Here are 14 crystals that contain tin. The minimum direct gap, mean nearest-neighbour distance and density in each row come from r2SCAN+rVV10 calculations run in the unnamed plane-wave code.

| crystal | structure | minimum direct gap (eV) | mean nearest-neighbour distance (Å) | density (g/cm³) |
|---|---|---|---|---|
| Si2SnO6 | C222 | 4.0 | 1.64 | 3.13 |
| HfTiSn2O6 | Pmm2 | 1.8 | 1.99 | 6.96 |
| MgSnO3 | R-3 | 3.7 | 2.03 | 5.67 |
| MgSnO2 | P4mm | 2.5 | 2.04 | 4.19 |
| HfSn3O8 | C2/m | 2.8 | 2.05 | 7.55 |
| Lu2Sn2O7 | Fd-3m | 3.5 | 2.09 | 8.57 |
| TiTl4SnF12 | P-3m1 | 4.1 | 2.13 | 7.02 |
| GeSn3O4 | P4mm | 1.8 | 2.16 | 6.28 |
| PtSnS4 | Imma | 1.3 | 2.42 | 5.62 |
| ZnSnSe2 | P-6m2 | 0.8 | 2.54 | 4.67 |
| SnS2 | R-3m | 2.0 | 2.57 | 3.93 |
| Hf2SnSe6 | P-3m1 | 1.4 | 2.68 | 6.84 |
| Sn3TeSe5 | R3 | 0.8 | 2.73 | 5.90 |
| K2SnPbBr6 | P4/mmm | 1.0 | 3.13 | 3.71 |

In this table the minimum direct gap and the density show no clear relation. The density ranges from 3.13 g/cm³ for Si2SnO6 up to 8.57 g/cm³ for Lu2Sn2O7.

Calculations of this kind do not show whether all of these crystals can be made, and some of them exist only on paper.